We calculated the mean nearest-neighbour distance, density of states near the Fermi level and degree of spin polarisation near the Fermi level for 7 crystals of space group P4/nmm using PBEsol in VASP 6.6.1, and the results are gathered in the table. The mean atomic mass in the table is taken from the formula, not from the calculations.

| crystal | mean atomic mass (u) | mean nearest-neighbour distance (Å) | DOS within 0.2 eV of the Fermi level (states/eV per atom) | degree of spin polarisation (%) |
|---|---|---|---|---|
| Na2NdBiSb | 104.2 | 3.03 | 1.132 | 91.1 |
| SmRuSi | 93.2 | 2.62 | 3.719 | 90.8 |
| LaMnGe | 88.8 | 2.66 | 0.821 | 70.8 |
| CoAg | 83.4 | 2.52 | 0.755 | 57.8 |
| BaMnPF | 60.6 | 2.42 | 0.589 | 73.6 |
| Co2Ni | 58.9 | 2.44 | 1.093 | 72.2 |
| CaMnZn2 | 56.4 | 2.72 | 0.715 | 48.2 |

The highest degree of spin polarisation near the Fermi level in the table belongs to Na2NdBiSb, at 91.1 %. At the other end, CaMnZn2 has the lowest degree of spin polarisation near the Fermi level, at 48.2 %. There is a general tendency for a higher mean atomic mass to go with a higher degree of spin polarisation near the Fermi level. Do not expect it to hold for every pair. A case that breaks the pattern is LaMnGe. Its mean atomic mass of 88.8 u is higher than the 60.6 u of BaMnPF, and yet its degree of spin polarisation near the Fermi level, at 70.8 %, is lower than the 73.6 % of BaMnPF. There is also an exception in CoAg relative to Co2Ni. Its mean atomic mass of 83.4 u is higher than the 58.9 u of Co2Ni, but its degree of spin polarisation near the Fermi level of 57.8 % is lower than Co2Ni's 72.2 %. For the 3 entries that contain manganese, the degree of spin polarisation near the Fermi level averages 64.2 %. For all other entries the average is 78.0 %.